Table of calculated formation energy and mean nearest-neighbour distance for crystals of space group R3m that contain selenium

For 10 crystals of space group R3m that contain selenium, the formation energy and mean nearest-neighbour distance were calculated with AM05 using SIESTA 5.4.2. The results are collected in the following table.

```
crystal,formation energy (eV/atom),mean nearest-neighbour distance (Å)
ZnCd2HgSe2S2,-0.4994,2.5078
ZnCd3Te3Se,-0.3350,2.6700
Zn3Hg2Se3S2,-0.4305,2.4659
Mg3ZnTe3Se,-0.7518,2.6583
Sr2SeSO2,-1.7749,2.0459
CdPbTeSe,-0.4308,2.9707
ZnCdSeS,-0.5906,2.4251
CdHgTeSe,-0.3277,2.7026
Mg3Zn4Se5S2,-0.8743,2.4592
CdHgSeS,-0.4237,2.5940
```

Crystals with a higher formation energy tend to have a larger mean nearest-neighbour distance as well, although the relation is not strict. Not every pair follows the trend, however. Zn3Hg2Se3S2 has a higher formation energy than Mg3ZnTe3Se, with -0.4305 eV/atom compared with -0.7518 eV/atom, but its mean nearest-neighbour distance of 2.4659 Å is smaller than the 2.6583 Å of Mg3ZnTe3Se.

The comparison of ZnCd3Te3Se with CdPbTeSe gives a further counterexample. Here ZnCd3Te3Se has the higher formation energy (-0.3350 eV/atom versus -0.4308 eV/atom), and its mean nearest-neighbour distance, at 2.6700 Å, is nevertheless smaller than the value of 2.9707 Å for CdPbTeSe. Of the crystals in the table, CdHgTeSe has the highest formation energy at -0.3277 eV/atom, and Sr2SeSO2 the lowest at -1.7749 eV/atom.